For 9 crystals that contain neodymium, we calculated the density of states near the Fermi level and formation energy with PBEsol, using VASP. The results are collected in the table that follows.

```
crystal           structure  DOS within 0.2 eV of the Fermi level (states/eV per atom)  formation energy (eV/atom)
Nd2FeIrO6            P4/mmm                                                        1.9                     -2.0265
Nd3InN                Pm-3m                                                        6.1                     -0.8900
NdFePO               P4/nmm                                                        1.8                     -2.0075
NdAu2Si2             I4/mmm                                                        1.2                     -0.6786
NdAlAu             P6_3/mmc                                                        2.3                     -0.6766
Nd2HgSnO6            P4/mmm                                                        0.8                     -1.8257
NdNi3C                Pm-3m                                                        1.9                     -0.0849
NdAu2Sn2             I4/mmm                                                        1.4                     -0.5345
NdIrO3     cubic perovskite                                                        1.5                     -1.6806
```

The highest formation energy belongs to NdNi3C (-0.0849 eV/atom), while Nd2FeIrO6 has the lowest (-2.0265 eV/atom). In this table, the formation energy and the density of states near the Fermi level show no clear relation to each other. On average, the formation energy is -1.8851 eV/atom for the 4 crystals that contain oxygen and -0.5729 eV/atom for the remaining ones.